Below are 15 crystals that contain arsenic. For each one, unnamed-code calculations at the PBEsol level give the longitudinal speed of sound, Young's modulus, bulk modulus and elastic constant C11 shown.

| crystal | structure | longitudinal speed of sound (km/s) | Young's modulus (GPa) | bulk modulus (GPa) | C11 (GPa) |
|---|---|---|---|---|---|
| B5SbAsP3 | R3m | 8.387 | 283 | 144.42 | 308 |
| ZrTiCo2As2 | P-4m2 | 6.305 | 236 | 172.38 | 298 |
| Ga6AsPN4 | P3m1 | 6.142 | 168 | 124.10 | 214 |
| Al6SbAs4P | P3m1 | 5.718 | 94 | 69.96 | 124 |
| MgBeSi2As4 | I-4 | 5.639 | 98 | 71.19 | 107 |
| Al4GaAs5 | I-4 | 5.581 | 102 | 71.69 | 117 |
| Al6Sb3As2P | P3m1 | 5.287 | 86 | 62.69 | 113 |
| Ga6As5P | P3m1 | 5.045 | 110 | 71.70 | 137 |
| Al3GaCd4As4S4 | R3m | 4.787 | 75 | 66.01 | 109 |
| ZrPd7As2 | I4/mmm | 4.782 | 126 | 171.15 | 223 |
| AlGa3Cd4As4S4 | R3m | 4.605 | 76 | 65.20 | 109 |
| In7As6P | R3m | 4.115 | 70 | 56.92 | 99 |
| ScZnAsSe | R3m | 4.076 | 33 | 57.05 | 74 |
| BaHfAs2 | R-3m | 4.042 | 101 | 70.13 | 114 |
| CdPbAs2 | I-42d | 3.351 | 50 | 49.09 | 64 |

The bulk modulus ranges from 49.09 GPa for CdPbAs2 up to 172.38 GPa for ZrTiCo2As2. As the bulk modulus rises, the Young's modulus tends to rise too. Compare Al3GaCd4As4S4 and Al6Sb3As2P: the bulk modulus is 66.01 GPa for Al3GaCd4As4S4 and 62.69 GPa for Al6Sb3As2P, while the Young's modulus is 75 GPa and 86 GPa. So Al3GaCd4As4S4 has the higher bulk modulus but a lower Young's modulus. ZrTiCo2As2 (172.38 GPa) and ZrPd7As2 (171.15 GPa) hardly differ in bulk modulus. Their Young's modulus values, 236 GPa and 126 GPa, differ clearly.